Density, formation energy and band gap for crystals of space group Pm that contain oxygen

Below are the density, formation energy and band gap of 10 crystals of space group Pm that contain oxygen. These were computed, not measured. We used PBE+D3(BJ) as run in VASP.

```
crystal    density (g/cm³)  formation energy (eV/atom)  band gap (eV)
ZnCd2SnO4             6.51                       -1.14           0.00
CdSn5O6               6.40                       -1.27           0.00
CuSn5O6               6.06                       -1.18           0.00
TaNb2VO10             5.55                       -2.56           1.68
AlGa3C2O2             4.93                       -0.67           0.00
Al3GaC2O2             3.68                       -0.98           0.00
Li2TeH2O              3.48                       -0.96           0.30
CrMoO6                3.42                       -1.77           1.95
Li2H2SeO              2.60                       -1.03           2.02
Li2H2SO               1.69                       -1.15           3.54
```

The mean band gap was 1.95 eV for the 3 crystals that contain hydrogen. It was 0.52 eV for all other crystals. Band gap and density tended to move in opposite directions. A larger band gap usually came with a lower density. Compare TaNb2VO10 with Al3GaC2O2. The band gap of TaNb2VO10 was 1.68 eV, that of Al3GaC2O2 was 0.00 eV. The density came to 5.55 g/cm³ and 3.68 g/cm³. So the density of TaNb2VO10 was higher, against the tendency.